Crystals that contain hafnium and their minimum optical phonon frequency and maximum zone-centre phonon frequency without LO shift

Set out below are the minimum optical phonon frequency and maximum zone-centre phonon frequency without LO shift of 7 crystals that contain hafnium. Every value was calculated with SevenNet 0.13.0, using SevenNet-0+D3(BJ).

```
crystal	min. optical phonon at Γ (cm⁻¹)	max. phonon at Γ, no LO shift (cm⁻¹)
Zr3HfS8 (P-43m)	74.55	340.12
Zr2HfSiO8 (C2/m)	66.83	784.56
HfSi6C7 (R3m)	49.47	871.16
HfTiN2Cl2 (Pmm2)	49.14	605.43
KScHf2O6 (Amm2)	-47.85	801.97
Sr2HfSnO6 (I4/m)	-80.81	770.30
CaHf2SnO6 (Amm2)	-89.57	761.62
```

Of the crystals in the table, Zr3HfS8 has the highest minimum optical phonon frequency, at 74.55 cm⁻¹, and CaHf2SnO6 the lowest, at −89.57 cm⁻¹. One looks in vain here for a systematic link between the maximum zone-centre phonon frequency without LO shift and the minimum optical phonon frequency. Averaged over the 4 crystals that contain oxygen, the minimum optical phonon frequency is −37.85 cm⁻¹, compared with 57.72 cm⁻¹ for the others. Consider Zr2HfSiO8 and Sr2HfSnO6. Their maximum zone-centre phonon frequencies without LO shift are nearly equal, 784.56 cm⁻¹ against 770.30 cm⁻¹, whereas their minimum optical phonon frequencies, 66.83 cm⁻¹ against −80.81 cm⁻¹, are not.

Where a phonon frequency in the table is negative, it stands for an imaginary frequency. Such a frequency means that the crystal is not stable in the structure considered.